### Films that contain lead and their calculated ionisation energy, electron affinity and band gap

We used GPAW with HSE06@PBE to calculate the ionisation energy, electron affinity and band gap of 10 films that contain lead, and the table summarizes what came out. The crystal structures had been relaxed beforehand with PBEsol.

```
crystal          crystal structure                    film  ionisation energy (eV)  electron affinity (eV)  band gap (eV)
BaPbS2(11-20)                 R-3m                   4.3 Å                     4.7                     1.5            3.2
CsPbI3(010)                   Pnma                   4.8 Å                     6.5                     2.6            3.9
ZnPbS2(010)                     Cm                   3.7 Å                     6.2                     2.7            3.5
CdPbSeS(11-20)                 R3m                   4.0 Å                     5.6                     3.2            2.5
PbS(001)                 rock salt                   8.9 Å                     4.7                     3.3            1.4
MoPbO4(001)                 I4_1/a                   6.0 Å                     7.9                     3.5            4.4
Pb5Te2Se3(110)                C2/m                   8.3 Å                     5.0                     3.6            1.4
PbI2(001)                   rutile                   9.5 Å                     6.3                     3.6            2.8
Pb3TeSeS(11-20)               P3m1                   6.5 Å                     4.8                     3.9            0.9
Ge2PbSe3(001)                    –  9 Å, Ge at the surface                     5.5                     4.4            1.1
```

As a rule, though not in every case, the crystals with a higher ionisation energy are also those with a larger band gap. Ge2PbSe3(001) and BaPbS2(11-20) go against this tendency: with an ionisation energy of 5.5 eV, Ge2PbSe3(001) exceeds BaPbS2(11-20) (4.7 eV) in this respect, yet its band gap, 1.1 eV, is smaller than that of BaPbS2(11-20), 3.2 eV. Averaged over the 5 crystals that contain sulfur, the ionisation energy is 5.2 eV, whereas the remaining crystals average 6.2 eV.